## The work function, density of states near the Fermi level and mean nearest-neighbour distance of films that contain selenium as calculated

I used the unnamed code with PBEsol to calculate the work function, density of states near the Fermi level and mean nearest-neighbour distance of 11 films that contain selenium. The table collects the results.

```
crystal	crystal structure	film	work function (eV)	DOS within 0.2 eV of the Fermi level (states/eV per atom)	mean nearest-neighbour distance (Å)
TaNbSe8(100)	P422	11.8 Å	5.27	0.406	2.5805
Cu2GeSe2S(010)	Imm2	11.5 Å	4.89	0.191	2.2657
Ni5P8Se2(001)	–	14 Å, Se at the surface	4.82	0.345	2.2144
Cd2TeSe(110)	–	8 Å, Te at the surface	4.78	0.267	2.7782
Ag4TeSe5(110)	I4/m	12.3 Å	4.77	0.479	2.6405
MnSe2(001)	–	9 Å, Se at the surface	4.76	0.617	2.3631
Co2W2SeC(100)	Pmn2_1	5.7 Å	4.69	0.947	2.0373
TlNi2SeS(101)	–	7 Å, Se at the surface	4.42	0.990	2.3408
TiSe(11-20)	NiAs type	10.1 Å	3.84	0.803	2.5049
Ti5Te2Se2(110)	C2/m	10.0 Å	3.59	0.983	2.5511
YSe(001)	rock salt	14.2 Å	2.81	0.440	2.7987
```

In this table the largest work function belongs to TaNbSe8(100), with 5.27 eV, and the smallest work function to YSe(001), with 2.81 eV. Crystals with a larger work function mostly have a lower density of states near the Fermi level. I note Co2W2SeC(100) and YSe(001) as one departure from the rule. The work function of Co2W2SeC(100) (4.69 eV) is larger than that of YSe(001) (2.81 eV), and still its density of states near the Fermi level, 0.947 states/eV per atom, is higher than 0.440 states/eV per atom. The density of states near the Fermi level of Cd2TeSe(110) is 0.267 states/eV per atom and that of MnSe2(001) is 0.617 states/eV per atom, although the work function of the two hardly differs (4.78 eV and 4.76 eV).